We calculated the density and lattice parameter a of 8 crystals of space group P-6m2 that contain carbon with PBE+D3(BJ) in VASP 6.6.1. The results are collected in the table. Unlike the other columns, the mean atomic mass requires no calculation beyond the formula.

```
crystal  density (g/cm³)  mean atomic mass (u)   a (Å)
GeC7                2.99                    20  2.7241
SiC3                2.16                    16  2.8287
PbC7                4.67                    36  2.9767
GeSiC2              3.58                    31  3.1611
SnC7                3.41                    25  2.9046
SnC3                4.10                    39  3.2422
GeC3                3.44                    27  2.9318
SiC7                2.26                    14  2.6594
```

Crystals with a higher mean atomic mass mostly have a larger lattice parameter a as well. GeC7 and SiC3 run against this tendency. The mean atomic mass is 20 u for GeC7 and 16 u for SiC3, but the lattice parameter a of GeC7, 2.7241 Å, is smaller than that of SiC3, 2.8287 Å.